Calculations with PBEsol in VASP 6.6.1 provide the change in volume per atom, distance to the site's neighbours and maximum gap near the Fermi level of 9 point defects in crystals that contain lithium, which are set out in the table below.

```
crystal,crystal structure,defect,change in volume (%),mean distance to neighbours (Å),max. gap near the Fermi level (eV)
LiAl4Cu3O8,C2,"Ge-doped, cell of 32 atoms",1.654,1.8059,0.74
BaSrLi2H6,P4/mmm,16.7% O,1.262,1.8615,1.78
LiH,rock salt,"Mg-doped, cell of 54 atoms",1.566,1.9703,2.77
LiAgCl2,R3m,14.3% Mg,-0.491,2.3604,2.11
Li2TaNbO6,R3,"Pb-doped, cell of 40 atoms",5.624,2.5046,2.07
LiCu3I4,P-43m,"Te-doped, cell of 32 atoms",-0.286,2.5150,1.57
LiMgP,half-Heusler,"Si-doped, cell of 48 atoms",0.830,2.6162,1.12
LiCl,rock salt,"Se-doped, cell of 54 atoms",0.900,2.6208,4.89
RbLiS,P4/nmm,"Cl-doped, cell of 24 atoms",42.531,2.6445,1.06
```

In this table, the distance to the site's neighbours and the maximum gap near the Fermi level do not appear to be related in any clear way. The largest distance to the site's neighbours in the table is found for Cl-doped RbLiS, namely 2.6445 Å, and the smallest for Ge-doped LiAl4Cu3O8, namely 1.8059 Å. Si-doped LiMgP and Se-doped LiCl share almost the same distance to the site's neighbours (2.6162 Å as against 2.6208 Å), and yet the maximum gap near the Fermi level of Si-doped LiMgP, 1.12 eV, stands clearly apart from the 4.89 eV of Se-doped LiCl.